## Calculated volume per atom and density of states near the Fermi level of crystals of two elements

The volume per atom and density of states near the Fermi level reported here for 8 crystals of two elements are calculated values. They were obtained with VASP 6.6.1, using SG4. The mean atomic mass is given for reference and is derived from the chemical formula alone.

```
crystal,structure,volume per atom (Å³),DOS within 0.2 eV of the Fermi level (states/eV per atom),mean atomic mass (u)
Zr3C,R-3c,18.45,0.9,71
Nb3Pd4,I4/mmm,15.90,0.8,101
GaAs,rock salt,18.47,0.5,72
NiSn,NiAs type,16.74,0.5,89
RhSn,NiAs type,18.72,0.4,111
AuSn,NiAs type,22.39,0.3,158
CuAg7,Fm-3m,16.07,0.3,102
GeB,Iba2,12.70,0.1,42
```

No clear relation between the mean atomic mass and the density of states near the Fermi level is apparent in this table. A similar mean atomic mass does not imply a similar density of states near the Fermi level, as the comparison of Zr3C (71 u, 0.9 states/eV per atom) with GaAs (72 u, 0.5 states/eV per atom) shows.